### Computed outward shift of the neighbours and defect formation energy of point defects in crystals that contain scandium

Below are the outward shift of the neighbours and defect formation energy of 8 point defects in crystals that contain scandium. All values come from r2SCAN+D3(BJ) calculations run in the unnamed code.

| crystal | crystal structure | defect | mean outward shift of neighbours (Å) | defect formation energy (eV) |
|---|---|---|---|---|
| Y3Sc2Al3O12 | Ia-3d | Sc-on-Al antisite, cell of 80 atoms | 0.175 | −0.35 |
| Sc3S2 | R-3m | S vacancy, cell of 34 atoms | −0.037 | 0.31 |
| ScZnInO4 | R3m | In-on-Zn antisite, cell of 49 atoms | 0.081 | 0.79 |
| ScAlGa2O6 | R3 | Al-on-Sc antisite, cell of 40 atoms | −0.126 | 1.50 |
| Sc5N4 | R-3m | Sc vacancy (site 3 of 3), cell of 35 atoms | 0.132 | 1.85 |
| KMgScN2 | P-4m2 | Mg vacancy, cell of 39 atoms | 0.162 | 4.81 |
| Sc2AlGaO6 | R3 | Sc vacancy (site 1 of 2), cell of 39 atoms | 0.131 | 13.69 |
| SrSc2O4 | Cmcm | Sc vacancy, cell of 41 atoms | 0.148 | 13.71 |

At 0.175 Å, the outward shift of the neighbours of the Sc-on-Al antisite in Y3Sc2Al3O12 is the largest in the set. The outward shift of the neighbours of the Al-on-Sc antisite in ScAlGa2O6, −0.126 Å, is the smallest. Sorting by defect formation energy does not produce any recognizable order in the outward shift of the neighbours.

All defects are neutral. Their energies refer to atoms exchanged with the pure elements.